### Crystals of space group P-6m2 that contain carbon: c-axis phonon-limited resistivity at 300 K, electron mean free path at 300 K and electron–phonon coupling constant

The table lists c-axis phonon-limited resistivity at 300 K, electron mean free path at 300 K and electron–phonon coupling constant for 11 crystals of space group P-6m2 that contain carbon, calculated with r2SCAN in the unnamed code. Mean atomic masses follow from the chemical formulas and are not results of the calculations.

```
crystal,c-axis phonon-limited resistivity at 300 K (μΩ cm),electron mean free path at 300 K (nm),electron–phonon coupling λ,mean atomic mass (u)
WMoC2,11.70,23.0,0.2,76.0
Ti4AlInC2,46.61,16.8,0.1,44.7
TiTaAlC,34.72,10.3,0.2,67.0
TiNbAlC,38.25,9.9,0.2,44.9
HfTaAlC,39.66,7.8,0.3,99.6
ZrTaAlC,55.34,5.5,0.5,77.8
TaNb4C2N3,291.05,4.6,0.4,61.9
Ta2W3C5,155.66,4.3,0.5,97.3
ZrTaC2,47.26,1.9,1.6,74.0
TiWC2,120.94,1.9,0.9,63.9
HfWC2,140.20,1.9,1.1,96.6
```

The c-axis phonon-limited resistivity at 300 K is highest for TaNb4C2N3, at 291.05 μΩ cm, and lowest for WMoC2, at 11.70 μΩ cm. In most cases, the c-axis phonon-limited resistivity at 300 K decreases as the electron mean free path at 300 K increases. Against this tendency, TaNb4C2N3 has a longer electron mean free path at 300 K than ZrTaC2 (4.6 nm against 1.9 nm) and still a higher c-axis phonon-limited resistivity at 300 K (291.05 μΩ cm against 47.26 μΩ cm). The series TiTaAlC 34.72 μΩ cm, ZrTaAlC 55.34 μΩ cm, HfTaAlC 39.66 μΩ cm varies one element down a group, and the c-axis phonon-limited resistivity at 300 K rises at some steps and falls at others.